For 6 films that contain oxygen, the ionisation energy, electron affinity and minimum direct gap listed here were obtained from calculations with PBE+U, carried out in VASP. These calculations start from structures that had been relaxed with PBEsol.

```
crystal,crystal structure,film,ionisation energy (eV),electron affinity (eV),minimum direct gap (eV)
ZnSnO3(001),C2/m,11.8 Å,7.822,6.0,1.928
ZnCdO2(100),Pmn2_1,10.2 Å,5.984,5.0,1.018
ZnO(10-10),wurtzite,11.2 Å,6.183,4.7,1.449
V2O5(010),Pmmn,5.8 Å,6.587,4.7,2.195
TiO2(001),rutile,4.4 Å,5.298,3.4,1.932
Mg2ZnO3(11-20),P-3m1,9.0 Å,4.861,3.2,1.656
```

In general, a larger electron affinity is accompanied by a higher ionisation energy, though the relation is not strict. Compare ZnCdO2(100) and V2O5(010): the electron affinity is larger for ZnCdO2(100) (5.0 eV against 4.7 eV), whereas the ionisation energy of ZnCdO2(100) is lower (5.984 eV against 6.587 eV). This does not follow the tendency. The ionisation energy ranges from 4.861 eV for Mg2ZnO3(11-20) to 7.822 eV for ZnSnO3(001).